## Crystals of space group Cm: calculated formation energy, bulk modulus and maximum zone-centre phonon frequency without LO shift

For 11 crystals of space group Cm, we calculated the formation energy, bulk modulus and maximum zone-centre phonon frequency without LO shift with PET-OMAD-S, using UPET, and the results are collected in the table below.

<table>
<tr><th>crystal</th><th>formation energy (eV/atom)</th><th>bulk modulus (GPa)</th><th>max. phonon at Γ, no LO shift (cm⁻¹)</th></tr>
<tr><td>Al6SbAs3P2</td><td>−0.4093</td><td>68</td><td>417.52</td></tr>
<tr><td>Ga5AsP4</td><td>−0.3821</td><td>75</td><td>369.66</td></tr>
<tr><td>Bi3SbTe5Se</td><td>−0.2168</td><td>30</td><td>154.77</td></tr>
<tr><td>Mg6Se5S</td><td>−1.2498</td><td>48</td><td>335.60</td></tr>
<tr><td>Sc3SbTe5Se</td><td>−0.9555</td><td>26</td><td>251.59</td></tr>
<tr><td>Zr2HfMoC4</td><td>−0.7389</td><td>242</td><td>680.10</td></tr>
<tr><td>AlGa3SbAs3</td><td>−0.2693</td><td>60</td><td>335.23</td></tr>
<tr><td>Zn3Cd5Te8</td><td>−0.3789</td><td>43</td><td>182.62</td></tr>
<tr><td>InB4P5</td><td>−0.1944</td><td>133</td><td>748.68</td></tr>
<tr><td>Y2Sc4InN7</td><td>−1.6674</td><td>183</td><td>616.45</td></tr>
<tr><td>Zr3Hf3SiC2N3</td><td>−1.2842</td><td>202</td><td>577.45</td></tr>
</table>

As a rule, though not without exceptions, a higher maximum zone-centre phonon frequency without LO shift goes along with a higher bulk modulus in this set. Compare InB4P5 with Zr3Hf3SiC2N3. The maximum zone-centre phonon frequency without LO shift is higher for InB4P5 (748.68 cm⁻¹ against 577.45 cm⁻¹), but the bulk modulus of InB4P5 is lower (133 GPa against 202 GPa). The values of the bulk modulus span from 26 GPa, found for Sc3SbTe5Se, to 242 GPa, found for Zr2HfMoC4.